Calculated with r2SCAN in VASP, the minimum direct gap and effective electron mass of 8 crystals of three elements are collected in the table below. No calculation is behind the mean atomic mass. It is fixed by the formula.

| crystal | structure | mean atomic mass (u) | minimum direct gap (eV) | electron mass (mₑ) |
|---|---|---|---|---|
| Na3ScF6 | Fm-3m | 23 | 6.63 | 0.61 |
| AlPO4 | Pnma | 20 | 6.62 | 0.47 |
| HfGeO4 | P-6m2 | 53 | 5.07 | 0.69 |
| Zr3HfO8 | I4/mmm | 48 | 3.93 | 0.89 |
| SiGe5N8 | F-43m | 36 | 2.47 | 0.36 |
| HfSiO4 | R-3m | 45 | 2.20 | 0.87 |
| Zn4Te3Se | I-42m | 90 | 1.70 | 0.12 |
| Si2Ge3Sn | Cc | 65 | 0.79 | 0.27 |

Where mean atomic mass is higher, minimum direct gap is usually smaller. One exception: HfGeO4 has the higher mean atomic mass (53 u against 36 u for SiGe5N8), yet its minimum direct gap (5.07 eV) is larger than that of SiGe5N8 (2.47 eV). The largest minimum direct gap in the table belongs to Na3ScF6 (6.63 eV), the smallest to Si2Ge3Sn (0.79 eV).